The table lists the density, volume per atom and band gap of 10 crystals of three elements. All values were calculated with r2SCAN+rVV10 in VASP.

| crystal | density (g/cm³) | volume per atom (Å³) | band gap (eV) |
|---|---|---|---|
| AlInO3 (R3m) | 5.8 | 10.826 | 2.89 |
| Nb2AlN (P6_3/mmc) | 6.7 | 14.050 | 0.00 |
| CdGeO2 (P4/nmm) | 6.3 | 14.280 | 1.57 |
| SiPbC2 (P-6m2) | 5.9 | 18.197 | 0.00 |
| W2Se3S (Pmm2) | 8.8 | 20.035 | 1.03 |
| In4GeC2 (R3m) | 6.4 | 20.473 | 0.00 |
| SiSn2C (P-6m2) | 4.6 | 25.135 | 0.00 |
| SnTeS (P-6m2) | 5.8 | 26.543 | 0.00 |
| SiPb2C (P-6m2) | 6.8 | 27.652 | 0.00 |
| LaAsI6 (R3) | 4.8 | 42.090 | 2.72 |

The volume per atom ranges from 10.826 Å³ for AlInO3 to 42.090 Å³ for LaAsI6. Knowing the volume per atom of a crystal in this table says little about its band gap. With 14.050 Å³ and 14.280 Å³, the volume per atom of Nb2AlN and CdGeO2 is nearly the same. The band gap of Nb2AlN is 0.00 eV, that of CdGeO2 is 1.57 eV.